### Computed Young's modulus and bulk modulus for crystals that contain silicon

Here we have 8 crystals that contain silicon, and for each one the table lists the Young's modulus and bulk modulus, all calculated with MACE-MPA-0 in MACE 0.3.16.

```
crystal	Young's modulus (GPa)	bulk modulus (GPa)
Si3GeC2S2O2 (P1)	84	44.3
Si2SnC (Pmn2_1)	101	91.6
Mg2HfSiO6 (R3)	220	148.2
TiNbSi4 (Amm2)	231	158.7
NbSi2C3 (Cmc2_1)	218	162.4
Co2PdPtSi3Ge (Pm)	190	168.8
Cr6SiAs (Pm-3)	311	223.3
WMoSi4 (Cmmm)	460	276.8
```

Most of the time, the crystal with the higher bulk modulus is also the one with the higher Young's modulus. Take Co2PdPtSi3Ge and Mg2HfSiO6, though. The bulk modulus of Co2PdPtSi3Ge is higher, 168.8 GPa to 148.2 GPa, but its Young's modulus, at 190 GPa, is lower than the 220 GPa of Mg2HfSiO6.

If we look down the Young's modulus column, WMoSi4 has the highest Young's modulus, 460 GPa, while Si3GeC2S2O2 has the lowest Young's modulus, 84 GPa. Here's one grouping: 3 crystals that contain carbon, with a mean Young's modulus of 134 GPa, and the others, with a mean of 282 GPa.